Listed here are 10 crystals that contain silicon with their c-axis product of resistivity and mean free path and density, calculated at the r2SCAN level using the unnamed code.

```
crystal	structure	c-axis product of resistivity and mean free path (×10⁻¹⁶ Ω m²)	density (g/cm³)
Si2N	rutile	11.526	1.70
NaCdSi	P4/nmm	46.870	3.94
LaAlSi	P-6m2	50.034	4.64
NbSiC2	P-4m2	12.897	4.86
VMoSiC	P3m1	14.038	6.55
YRh2Si2	I4/mmm	11.335	7.17
NiRuSi2	P4mm	19.665	7.33
TaSiC2	R3m	13.798	7.89
WSiC2	P3m1	19.287	8.53
TaSiGe	P4/nmm	17.310	10.19
```

No clear trend links the densities in the table to the c-axis products of resistivity and mean free path. Among these crystals, the density reaches its maximum of 10.19 g/cm³ for TaSiGe and its minimum of 1.70 g/cm³ for Si2N.